The following table contains calculated values of the volume per atom and longitudinal speed of sound for 7 crystals of space group P2/m. The calculations were carried out in the unnamed code with PBE.

| crystal | volume per atom (Å³) | longitudinal speed of sound (km/s) |
|---|---|---|
| Mg3ZnO4 | 9.8 | 8.1 |
| SiGeSn2O8 | 10.7 | 7.6 |
| GeSn3O8 | 11.9 | 6.8 |
| Si3GeO8 | 8.5 | 10.2 |
| TiVW2 | 15.5 | 4.9 |
| Mg3HgO4 | 11.2 | 5.8 |
| NbMo5 | 16.1 | 6.3 |

As a rule, the crystals with the larger volume per atom are those with the lower longitudinal speed of sound. An exception is found in GeSn3O8 and Mg3HgO4: GeSn3O8 has the larger volume per atom of the two (11.9 Å³ against 11.2 Å³), yet its longitudinal speed of sound is higher than that of Mg3HgO4 (6.8 km/s against 5.8 km/s). Averaged over the 3 crystals that contain germanium, the volume per atom is 10.4 Å³, and averaged over the others, 13.2 Å³. Slightly too large volumes, and therefore slightly too low densities, are usual for PBE.